Crystals of space group Amm2: Young's modulus and longitudinal speed of sound

Listed: 11 crystals of space group Amm2, with their Young's modulus and longitudinal speed of sound from PET-OMAD-S calculations in UPET.

```
crystal        Young's modulus (GPa)  longitudinal speed of sound (km/s)
Al2In2Sb3As                       62                                4.05
Ti2Pd3MoGe3                      167                                5.35
Ag7Au2Sn3                         26                                3.07
TiW2CN2                          462                                6.70
ZrTi2WN2                         317                                6.73
In3BSb2As2                        58                                3.79
Ti3W3Si4                         288                                6.12
TaW2CN2                          480                                6.19
Zn2CdHg5Se4S4                     46                                3.38
GeSnSbCl                          55                                3.68
Cd4SeS3                           43                                3.93
```

Longitudinal speed of sound and Young's modulus mostly rise together: a higher longitudinal speed of sound usually means a higher Young's modulus. Counterexample: ZrTi2WN2 and TaW2CN2. Longitudinal speed of sound: 6.73 km/s and 6.19 km/s. Young's modulus: 317 GPa and 480 GPa. So ZrTi2WN2 has the higher longitudinal speed of sound and yet the lower Young's modulus. Though Ti3W3Si4 and TaW2CN2 differ little in longitudinal speed of sound (6.12 km/s against 6.19 km/s), their Young's moduli differ clearly (288 GPa against 480 GPa).